The table lists distance to the site's neighbours, maximum gap near the Fermi level and change in volume per atom for 8 point defects in crystals that contain oxygen. All values are calculated with PBEsol in GPAW 26.7.0.

```
crystal  crystal structure                                                                defect  mean distance to neighbours (Å)  max. gap near the Fermi level (eV)  change in volume (%)
SiO2                P3_221                                                               16.7% B                             1.46                                 5.4                -6.359
Lu2O3                P-3m1  Pb-doped, −1.5% biaxial strain in the (0001) plane, cell of 30 atoms                             2.42                                 2.9                 1.291
SnSiO4                Cmmm     Al-doped, +1% biaxial strain in the (001) plane, cell of 24 atoms                             1.95                                 2.5                -2.193
SrTiO3    cubic perovskite                                                              14.3% In                             2.09                                 2.3                 3.114
ZnO            zinc blende                                                               12.5% H                             2.01                                 1.6                 0.669
WO3                 P4/nmm                                                                25% Ti                             1.91                                 1.3                 0.020
In2O3                 R-3c                                                                25% Si                             1.84                                 0.8                -6.607
Al2CoO4             spinel                                            Mn-doped, cell of 28 atoms                             1.99                                 0.8                 0.946
```

Distance to the site's neighbours and change in volume per atom tend to rise together in this table. An exception is Pb-doped Lu2O3: its distance to the site's neighbours is larger than that of SrTiO3 with 14.3% In (2.42 Å against 2.09 Å), yet its change in volume per atom is smaller (1.291 % against 3.114 %). Of all entries, Pb-doped Lu2O3 has the largest distance to the site's neighbours and SiO2 with 16.7% B the smallest distance to the site's neighbours, with 2.42 Å and 1.46 Å.